### Table of platinum vacancies with density of states near the Fermi level and defect formation energy

We calculated the density of states near the Fermi level and defect formation energy of 10 platinum vacancies. The method was PBEsol. The calculations ran in GPAW 26.7.0.

```json
[
  {"crystal": "PtTe2", "crystal structure": "CdI2 type", "defect": "Pt vacancy, cell of 26 atoms", "DOS within 0.4 eV of the Fermi level (states/eV per atom)": 0.435, "defect formation energy (eV)": 0.7},
  {"crystal": "Pt4Si3Ge", "crystal structure": "Pmn2_1", "defect": "Pt vacancy (site 3 of 3), cell of 31 atoms", "DOS within 0.4 eV of the Fermi level (states/eV per atom)": 0.259, "defect formation energy (eV)": 1.6},
  {"crystal": "PtSi", "crystal structure": "Pnma", "defect": "Pt vacancy, cell of 31 atoms", "DOS within 0.4 eV of the Fermi level (states/eV per atom)": 0.255, "defect formation energy (eV)": 1.8},
  {"crystal": "AlPt3", "crystal structure": "I4/mcm", "defect": "Pt vacancy (site 1 of 2), cell of 31 atoms", "DOS within 0.4 eV of the Fermi level (states/eV per atom)": 0.547, "defect formation energy (eV)": 2.0},
  {"crystal": "PtSe2", "crystal structure": "CdI2 type", "defect": "Pt vacancy, cell of 26 atoms", "DOS within 0.4 eV of the Fermi level (states/eV per atom)": 0.297, "defect formation energy (eV)": 2.1},
  {"crystal": "ZrPtSi2", "crystal structure": "Pmn2_1", "defect": "Pt vacancy, cell of 31 atoms", "DOS within 0.4 eV of the Fermi level (states/eV per atom)": 0.358, "defect formation energy (eV)": 2.2},
  {"crystal": "FeCo6Pt", "crystal structure": "P4/mmm", "defect": "Pt vacancy, cell of 31 atoms", "DOS within 0.4 eV of the Fermi level (states/eV per atom)": 1.204, "defect formation energy (eV)": 2.3},
  {"crystal": "LiMgPtSn", "crystal structure": "F-43m", "defect": "Pt vacancy, cell of 31 atoms", "DOS within 0.4 eV of the Fermi level (states/eV per atom)": 0.269, "defect formation energy (eV)": 2.5},
  {"crystal": "SrPtGe3", "crystal structure": "I4mm", "defect": "Pt vacancy, cell of 24 atoms", "DOS within 0.4 eV of the Fermi level (states/eV per atom)": 0.337, "defect formation energy (eV)": 2.5},
  {"crystal": "LaYPt4Si4", "crystal structure": "Cmmm", "defect": "Pt vacancy (site 1 of 2), cell of 29 atoms", "DOS within 0.4 eV of the Fermi level (states/eV per atom)": 0.406, "defect formation energy (eV)": 3.1}
]
```

There is no clear link between the defect formation energy and the density of states near the Fermi level in this set. The highest defect formation energy in the table belongs to the Pt vacancy in LaYPt4Si4, at 3.1 eV. The lowest belongs to the Pt vacancy in PtTe2, at 0.7 eV. The defects are neutral. Their energies are for atoms exchanged with the pure elements.